Volume per atom and density for a set of crystals that contain nitrogen

The data set covers 10 crystals that contain nitrogen. For each of them it gives the volume per atom and density, calculated with PBEsol using VASP.

| crystal | volume per atom (Å³) | density (g/cm³) |
|---|---|---|
| Nb6MoN7 (R-3m) | 10.40 | 8.569 |
| InAlN2 (C2/m) | 10.54 | 6.686 |
| HfWN2 (C2/m) | 10.75 | 15.076 |
| Hf3WMo2C3N3 (P31m) | 10.96 | 12.496 |
| Hf5TiC2N4 (C2/m) | 11.30 | 12.496 |
| Nb4AlN3 (P6_3/mmc) | 12.23 | 7.478 |
| Ga2PN (P4/mmm) | 13.26 | 5.776 |
| Ga2PN (Cm) | 15.31 | 5.002 |
| Sr4MgZnN4 (Cmmm) | 19.16 | 4.300 |
| GaIn5As5N (P3m1) | 25.44 | 5.617 |

Of all entries, GaIn5As5N has the largest volume per atom (25.44 Å³) and Nb6MoN7 the smallest (10.40 Å³). On the whole, volume per atom and density move in opposite directions: where the volume per atom is larger, the density tends to be lower. One exception is Hf5TiC2N4: its volume per atom is larger than that of InAlN2 (11.30 Å³ against 10.54 Å³), yet its density is higher, at 12.496 g/cm³ against 6.686 g/cm³. Hf5TiC2N4 is the denser of the two even though its volume per atom is larger. The reason is that its atoms are heavier on average, with a mean atomic mass of 85 u against 42 u for InAlN2. Averaged over the 3 crystals that contain gallium, the volume per atom is 18.00 Å³, against 12.19 Å³ for the rest. With volume per atom values of 10.54 Å³ and 10.75 Å³, InAlN2 and HfWN2 are almost alike in this respect. Their density, however, differs clearly, at 6.686 g/cm³ and 15.076 g/cm³.